**Mean nearest-neighbour distance, minimum optical phonon frequency, band gap and density of crystals that contain oxygen**

This covers 10 crystals that contain oxygen. For each one the table gives mean nearest-neighbour distance, minimum optical phonon frequency, band gap and density, calculated with vdW-DF-cx in SIESTA.

| crystal | structure | mean nearest-neighbour distance (Å) | min. optical phonon at Γ (cm⁻¹) | band gap (eV) | density (g/cm³) |
|---|---|---|---|---|---|
| Cu2O | Pn-3m | 1.8438 | 69 | 0.499 | 6.2 |
| LiNbO3 | R-3 | 1.9430 | 172 | 3.842 | 4.4 |
| TaSbO5 | Pmma | 1.9459 | −121 | 0.000 | 6.4 |
| LiTaO3 | R-3 | 1.9564 | 121 | 4.415 | 7.0 |
| MgZn2O3 | P3m1 | 1.9829 | 75 | 1.391 | 4.7 |
| SrNbO3 | cubic perovskite | 2.1817 | 106 | 0.000 | 5.8 |
| GeSnO2 | P4/nmm | 2.1842 | 48 | 0.753 | 5.8 |
| SrBi2O6 | P-31m | 2.2129 | 69 | 0.862 | 6.7 |
| SnO2 | fluorite | 2.2311 | 326 | 0.000 | 7.3 |
| CaCdO2 | P4/mmm | 2.2632 | −256 | 0.000 | 5.4 |

For density, SnO2 is at the top with 7.3 g/cm³. LiNbO3 is at the bottom with 4.4 g/cm³. I see no clear link between density and minimum optical phonon frequency in this table.

About the phonon table: negative frequencies there are really imaginary frequencies. They show that this form of the structure is not stable.